# Point defects in crystals that contain tellurium: maximum shift of a host atom and gap between filled and empty levels

For 6 point defects in crystals that contain tellurium, the maximum shift of a host atom and gap between filled and empty levels are given in the following table. The values were obtained from calculations with PBE+D3(BJ) in SIESTA 5.4.2.

<table>
<tr><th>crystal</th><th>crystal structure</th><th>defect</th><th>max. shift of a host atom (Å)</th><th>gap between filled and empty levels (eV)</th></tr>
<tr><td>Hg3Te2Se</td><td>P3m1</td><td>H interstitial, cell of 25 atoms</td><td>1.1</td><td>0.000</td></tr>
<tr><td>Te</td><td>P3_221</td><td>Te vacancy, cell of 26 atoms</td><td>0.5</td><td>0.000</td></tr>
<tr><td>Ga2TeS2</td><td>I4_1md</td><td>Li interstitial, cell of 31 atoms</td><td>0.3</td><td>0.000</td></tr>
<tr><td>Bi3SbTe4Se2</td><td>R3m</td><td>Se vacancy (site 2 of 2), cell of 29 atoms</td><td>0.2</td><td>0.255</td></tr>
<tr><td>Ga4Te3S</td><td>P3m1</td><td>S-on-Te antisite (site 3 of 3), −2% biaxial strain in the (0001) plane, cell of 32 atoms</td><td>0.1</td><td>0.504</td></tr>
<tr><td>BiSbTe3</td><td>–</td><td>Bi-on-Sb antisite, sheet, cell of 20 atoms</td><td>0.1</td><td>1.024</td></tr>
</table>

It can be seen that gap between filled and empty levels and maximum shift of a host atom mostly run in opposite directions: the crystals with a larger gap between filled and empty levels usually have a smaller maximum shift of a host atom.